### The maximum zone-centre phonon frequency without LO shift, Fermi velocity, volume per atom and density of states near the Fermi level of crystals of the CsCl type

For 11 crystals of the CsCl type, we calculated the maximum zone-centre phonon frequency without LO shift, Fermi velocity, volume per atom and density of states near the Fermi level with revPBE, using SIESTA. The results are collected in the table that follows.

```
crystal  max. phonon at Γ, no LO shift (cm⁻¹)  mean Fermi velocity (×10⁵ m/s)  volume per atom (Å³)  DOS within 0.2 eV of the Fermi level (states/eV per atom)
AlCo                                      332                            3.00                 11.80                                                        0.5
AlRu                                      309                            5.34                 13.69                                                        0.8
AlRh                                      277                            5.44                 13.70                                                        0.3
AlCu                                      252                            9.05                 13.76                                                        0.4
NbV                                       231                            3.85                 16.20                                                        1.9
GaRu                                      194                            4.47                 14.24                                                        1.0
TaNb                                      188                            5.21                 18.47                                                        1.5
ZrRu                                      184                            5.84                 17.74                                                        0.3
AlAg                                      169                            9.77                 17.54                                                        0.4
HfRu                                      160                            6.69                 17.38                                                        0.2
IrRu                                      147                            3.63                 14.92                                                        1.7
```

Of all the crystals in the table, TaNb has the largest volume per atom, at 18.47 Å³, and AlCo has the smallest, at 11.80 Å³. Crystals with a larger volume per atom tend to have a lower maximum zone-centre phonon frequency without LO shift. The tendency does not hold everywhere. Compared with IrRu, TaNb has a larger volume per atom (18.47 Å³ against 14.92 Å³) but a higher maximum zone-centre phonon frequency without LO shift (188 cm⁻¹ against 147 cm⁻¹). If we separate the 5 crystals that contain aluminium from the rest, the mean volume per atom comes to 14.10 Å³ for that group and 16.49 Å³ for the others.